## The volume per atom, minimum optical phonon frequency and maximum zone-centre phonon frequency without LO shift of crystals that contain zinc

Using SevenNet and SevenNet-0, we calculated the volume per atom, minimum optical phonon frequency and maximum zone-centre phonon frequency without LO shift for 18 crystals that contain zinc, and the table shows the results.

| crystal | structure | volume per atom (Å³) | min. optical phonon at Γ (cm⁻¹) | max. phonon at Γ, no LO shift (cm⁻¹) |
|---|---|---|---|---|
| MnZnSb2O7 | C2 | 15.0 | 75.92 | 810.39 |
| Ce2ZrZnO6 | Fm-3m | 13.5 | −291.72 | 800.29 |
| Ti2ZnNiO6 | R3 | 10.5 | 125.81 | 647.32 |
| MgZnSnO4 | Imma | 12.2 | 71.40 | 607.92 |
| Ca3ZnCu2O6 | P2/m | 12.2 | 30.59 | 594.20 |
| Mg3Zn2CdO6 | Cm | 13.0 | 72.33 | 557.89 |
| Mg2ZnO3 | I4/mmm | 9.8 | 152.70 | 549.55 |
| TaMnZnAl9 | P-6m2 | 16.3 | −53.18 | 358.45 |
| La2ZnSi3Ge3 | Amm2 | 21.3 | −103.99 | 330.73 |
| NaYZn6P5 | I4mm | 19.2 | −56.44 | 314.76 |
| Zn4PbS5 | R3m | 22.4 | −25.56 | 314.39 |
| ZnPtSi2 | P-3m1 | 17.0 | −55.61 | 268.79 |
| ZnCu2PbS4 | I-42m | 21.2 | 56.49 | 267.95 |
| MgZn2 | cubic Laves | 16.9 | 62.12 | 257.95 |
| ZnSbAsO | P4/nmm | 18.0 | −154.94 | 243.45 |
| Sc4ZnPb | P-6m2 | 22.6 | 29.64 | 200.18 |
| Ca3ZnSe4 | Pm-3m | 24.8 | −108.57 | 192.41 |
| Zn6SnPbO2 | Fm-3m | 16.7 | −209.22 | 182.57 |

Ca3ZnSe4 has the largest volume per atom in the table, at 24.8 Å³, and Mg2ZnO3 the smallest, at 9.8 Å³. Here maximum zone-centre phonon frequency without LO shift and volume per atom pull in opposite directions. Where the maximum zone-centre phonon frequency without LO shift is higher, the volume per atom is usually smaller. Zn4PbS5 and Zn6SnPbO2 go against this trend. Zn4PbS5 has the higher maximum zone-centre phonon frequency without LO shift (314.39 cm⁻¹ against 182.57 cm⁻¹), yet its volume per atom is larger, at 22.4 Å³ against 16.7 Å³. Split the table in two. The 9 crystals that contain oxygen average 13.4 Å³ in volume per atom, the others 20.2 Å³. A quick word on reading the table: a negative number in the phonon frequency column stands for an imaginary frequency. That means the structure is not stable in the form shown here.